Crystals of four elements: mean nearest-neighbour distance, band gap and density

Using the unnamed code at the HISS level, we obtained the mean nearest-neighbour distance, band gap and density of 17 crystals of four elements, as listed below. The column of mean atomic masses follows from the composition alone and required no calculation.

| crystal | structure | mean nearest-neighbour distance (Å) | band gap (eV) | density (g/cm³) | mean atomic mass (u) |
|---|---|---|---|---|---|
| LiCoNiGe | F-43m | 2.39 | 0.0 | 7.787 | 49.3 |
| AlWSe2S2 | Cmmm | 2.38 | 0.0 | 5.866 | 72.1 |
| Ti2V2SiGe | P4mm | 2.53 | 0.0 | 5.780 | 49.7 |
| NiAuPd4Sn2 | Pmmm | 2.77 | 0.0 | 12.163 | 114.8 |
| TiNbSi3Ge | C2 | 2.54 | 0.0 | 5.729 | 49.6 |
| In2Cu2SnSb | P-4m2 | 2.77 | 0.0 | 7.562 | 99.5 |
| In2Ni2SnSb | P-4m2 | 2.65 | 0.0 | 8.353 | 97.9 |
| CoCuAuSn | Pmmm | 2.66 | 0.0 | 12.425 | 109.5 |
| Sc2Ga4FeGe2 | I4/mmm | 2.55 | 0.0 | 6.256 | 63.3 |
| CdCu2GeTe4 | I-42m | 2.62 | 1.1 | 5.985 | 102.8 |
| In2Ag2TeSe3 | C2 | 2.63 | 1.4 | 5.747 | 101.2 |
| HfMnIrGe | F-43m | 2.66 | 1.5 | 14.237 | 124.6 |
| Al3BAs2P2 | Fmm2 | 2.17 | 1.9 | 3.335 | 37.9 |
| Cu2ZnSnS4 | I-4 | 2.34 | 2.1 | 4.572 | 54.9 |
| Al2Ga4As3P3 | P3m1 | 2.38 | 2.2 | 4.231 | 54.2 |
| ZnAlCuSe3 | Cm | 2.39 | 2.3 | 4.923 | 65.5 |
| AlGa2Cu3O6 | C2/m | 1.88 | 3.8 | 5.975 | 37.8 |

At 14.237 g/cm³, the density of HfMnIrGe is the highest in the table. That of Al3BAs2P2, 3.335 g/cm³, is the lowest. Crystals with a larger mean nearest-neighbour distance tend to have a higher density as well. Exceptions do occur. In2Ag2TeSe3 has a larger mean nearest-neighbour distance than LiCoNiGe (2.63 Å against 2.39 Å), yet its density is lower (5.747 g/cm³ against 7.787 g/cm³). In ZnAlCuSe3 and AlGa2Cu3O6 we find one more exception: ZnAlCuSe3 has the larger mean nearest-neighbour distance (2.39 Å vs. 1.88 Å), while its density is lower (4.923 g/cm³ vs. 5.975 g/cm³). Of the crystals in the table, 5 contain aluminium. Their mean density is 4.866 g/cm³, whereas that of the others is 8.050 g/cm³.

Calculations of this kind do not show whether all of these crystals can be made, and some of them exist only on paper.